A look at formation energy and mean nearest-neighbour distance across crystals of three elements

Here are 7 crystals of three elements, and for each one we've got the formation energy and mean nearest-neighbour distance, computed with MACE-MPA-0 using MACE 0.3.16.

| crystal | structure | formation energy (eV/atom) | mean nearest-neighbour distance (Å) |
|---|---|---|---|
| Sc2Ti2O7 | C2/m | -3.462 | 1.89 |
| ZrSnO4 | I4_1/a | -2.596 | 2.03 |
| PbTiO3 | I4/mcm | -2.435 | 2.13 |
| Hf2CN | P4/mmm | -1.509 | 2.27 |
| Ba4BiSb | Cmcm | -0.811 | 3.61 |
| HfNbC2 | P4/mmm | -0.804 | 2.28 |
| ZnAl3In | P-1 | 0.108 | 2.74 |

In most cases, a crystal with a higher formation energy also has a larger mean nearest-neighbour distance. One exception is HfNbC2 against Ba4BiSb: HfNbC2 has the higher formation energy (-0.804 eV/atom versus -0.811 eV/atom), but its mean nearest-neighbour distance is smaller, 2.28 Å versus 3.61 Å. Averaged over the 3 crystals that contain oxygen, formation energy comes to -2.831 eV/atom. For all the others it's -0.754 eV/atom. The highest formation energy in the table belongs to ZnAl3In, at 0.108 eV/atom, and the lowest to Sc2Ti2O7, at -3.462 eV/atom. With formation energy at -0.811 eV/atom and -0.804 eV/atom, Ba4BiSb and HfNbC2 are practically twins there, but not in mean nearest-neighbour distance, where they have 3.61 Å and 2.28 Å.